## Volume per atom, Fermi velocity and density of states near the Fermi level for a set of crystals that contain aluminium

For 9 crystals that contain aluminium, we calculated the volume per atom, Fermi velocity and density of states near the Fermi level with r2SCAN, using VASP. The results are collected in the table below.

| crystal | structure | volume per atom (Å³) | mean Fermi velocity (×10⁵ m/s) | DOS within 0.2 eV of the Fermi level (states/eV per atom) |
|---|---|---|---|---|
| AlCoCuIr | P3m1 | 12.781 | 3.210 | 0.741 |
| HfAlCu2 | Heusler | 14.562 | 8.276 | 0.277 |
| Ta2AlCu | Pmmm | 15.702 | 4.487 | 0.473 |
| Al3Pt | P4/mmm | 15.234 | 8.775 | 0.308 |
| AlNiCu | I4mm | 11.751 | 6.727 | 0.427 |
| AlMo3 | Immm | 15.397 | 3.969 | 0.711 |
| Al3Co | P4/mmm | 13.728 | 6.143 | 0.404 |
| AlCu2Ag | Heusler | 13.672 | 13.055 | 0.253 |
| Al2Pd | antifluorite | 17.116 | 10.960 | 0.370 |

As a rule, the Fermi velocity tends to be lower where the density of states near the Fermi level is higher. An example that does not fit is Al2Pd, whose density of states near the Fermi level (0.370 states/eV per atom) is higher than that of HfAlCu2 (0.277 states/eV per atom), although its Fermi velocity (10.960 ×10⁵ m/s) is higher than that of HfAlCu2 (8.276 ×10⁵ m/s).